# Computed bulk modulus and lattice parameter a across crystals of space group Pmm2

Calculations with PBE in GPAW 26.7.0 gave the bulk modulus and lattice parameter a shown here. The set covers 9 crystals of space group Pmm2.

| crystal | bulk modulus (GPa) | a (Å) |
|---|---|---|
| Al4SbAsP2 | 68.67 | 4.06 |
| ZnHgTeSe | 43.48 | 4.35 |
| AlInBiAs | 44.11 | 4.40 |
| GaTlAsP | 54.63 | 4.16 |
| AlGa2InSb4 | 44.00 | 4.46 |
| CaMgAsI | 23.60 | 4.54 |
| InTlAsP | 48.52 | 4.33 |
| Ge7Pb | 51.83 | 4.17 |
| AlTlAsP | 54.80 | 4.14 |

In most cases, where the bulk modulus is higher, the lattice parameter a is smaller. AlInBiAs goes against this. Its bulk modulus is higher than that of ZnHgTeSe (44.11 GPa against 43.48 GPa). Yet its lattice parameter a is larger (4.40 Å against 4.35 Å). Among the 4 crystals that contain phosphorus, the mean bulk modulus is 56.66 GPa. Among the others it is 41.40 GPa. AlTlAsP 54.80 GPa, GaTlAsP 54.63 GPa, InTlAsP 48.52 GPa. Here one element moves down its group, and the bulk modulus falls each time.

Calculations of this kind do not show whether all of these crystals can be made. Some of them exist only on paper.